Table 1 gives calculated values of minimum direct gap, density and mean nearest-neighbour distance for 11 crystals of space group Pnma that contain selenium. The calculations used r2SCAN and were run in the unnamed plane-wave code. The mean atomic mass requires no calculation beyond the formula of each crystal.

| crystal | minimum direct gap (eV) | density (g/cm³) | mean nearest-neighbour distance (Å) | mean atomic mass (u) |
|---|---|---|---|---|
| TlAgSe | 0.921 | 8.74 | 2.863 | 130 |
| LaLuSe3 | 2.211 | 6.65 | 2.809 | 110 |
| LaInSe3 | 1.276 | 6.07 | 2.771 | 98 |
| BaZrSe3 | 0.656 | 5.54 | 2.787 | 93 |
| Sb2Se3 | 1.213 | 5.45 | 2.632 | 96 |
| LaYSe3 | 2.224 | 5.40 | 2.852 | 93 |
| LaScSe3 | 1.643 | 5.38 | 2.738 | 84 |
| Sc2Se3 | 0.495 | 5.11 | 2.751 | 65 |
| As2Se3 | 1.001 | 4.86 | 2.418 | 77 |
| In2Se3 | 1.319 | 4.86 | 2.596 | 93 |
| SnSeO5 | 0.496 | 4.03 | 1.708 | 40 |

Crystals with a higher mean atomic mass tend to have a higher density. A counterexample is found in In2Se3 and LaScSe3. With 93 u against 84 u, In2Se3 has the higher mean atomic mass. With 4.86 g/cm³ against 5.38 g/cm³, its density is still lower than that of LaScSe3. In2Se3 is less dense than LaScSe3 despite its heavier atoms. The explanation lies entirely in atomic volume. The volume per atom is 31.9 Å³ for In2Se3 and 26.0 Å³ for LaScSe3. Across the table, the density is highest for TlAgSe and lowest for SnSeO5. The two values are 8.74 g/cm³ and 4.03 g/cm³.